# Calculated band gap, volume per atom and density of crystals that contain selenium

What follows is a table of 8 crystals that contain selenium together with their band gap, volume per atom and density. The values are not measured but calculated, using LDA as implemented in the unnamed code. Of the quantities in the table, only the mean atomic mass is not a calculated result, being given by the formula of each crystal.

| crystal | mean atomic mass (u) | band gap (eV) | volume per atom (Å³) | density (g/cm³) |
|---|---|---|---|---|
| As2Se (I4_1/amd) | 76 | 0.00 | 20.6 | 6.15 |
| ZrSe3 (P2_1/m) | 82 | 0.00 | 22.2 | 6.13 |
| YSe (rock salt) | 84 | 0.00 | 22.5 | 6.21 |
| MoSe2 (P6_3/mmc) | 85 | 0.75 | 19.4 | 7.24 |
| InSe2 (P4/nmm) | 91 | 0.00 | 22.3 | 6.78 |
| SnSe2 (CdI2 type) | 92 | 0.18 | 24.6 | 6.23 |
| Bi2Se3 (R-3m) | 131 | 0.03 | 27.1 | 8.02 |
| Pb2TeSe (R-3m) | 155 | 0.39 | 29.9 | 8.62 |

A tendency can be seen between the two properties, in that a larger band gap usually comes with a higher density. A departure from this tendency is seen for MoSe2 and Bi2Se3. Of the two, MoSe2 has the larger band gap, 0.75 eV compared with 0.03 eV, whereas its density, 7.24 g/cm³, is lower than the 8.02 g/cm³ of Bi2Se3.